The density of states near the Fermi level and maximum atomic spin moment listed here for 8 films that contain palladium are calculated values (LDA, SIESTA 5.4.2). Structures were relaxed beforehand with PBE.

| crystal | crystal structure | film | DOS within 0.2 eV of the Fermi level (states/eV per atom) | max. spin moment of an atom (μB) |
|---|---|---|---|---|
| MnZnPd4(010) | P2_1/m | 8.3 Å | 0.36 | 4.313 |
| Fe2CoPd(110) | P4/mmm | 7.8 Å | 0.91 | 3.006 |
| FePd(11-20) | R-3m | 8.1 Å | 0.91 | 3.168 |
| Fe6CoPd(010) | – | 8 Å, Pd at the surface | 1.01 | 2.784 |
| Co2Pd(11-20) | CdI2 type | 3.9 Å | 1.30 | 1.963 |
| CoPd(11-20) | R-3m | 5.4 Å | 1.37 | 2.042 |
| Ni2Pd(101) | I4/mmm | 12.9 Å | 1.89 | 0.833 |
| NiPd5(10-10) | P-3m1 | 9.6 Å | 2.03 | 0.880 |

Crystals with a larger maximum atomic spin moment tend to have a lower density of states near the Fermi level. Not every pair fits. Although the maximum atomic spin moment of CoPd(11-20) is larger than that of Co2Pd(11-20) (2.042 μB, 1.963 μB), its density of states near the Fermi level, 1.37 states/eV per atom, is higher than the 1.30 states/eV per atom of Co2Pd(11-20). The largest maximum atomic spin moment belongs to MnZnPd4(010), at 4.313 μB, and the smallest maximum atomic spin moment to Ni2Pd(101), at 0.833 μB.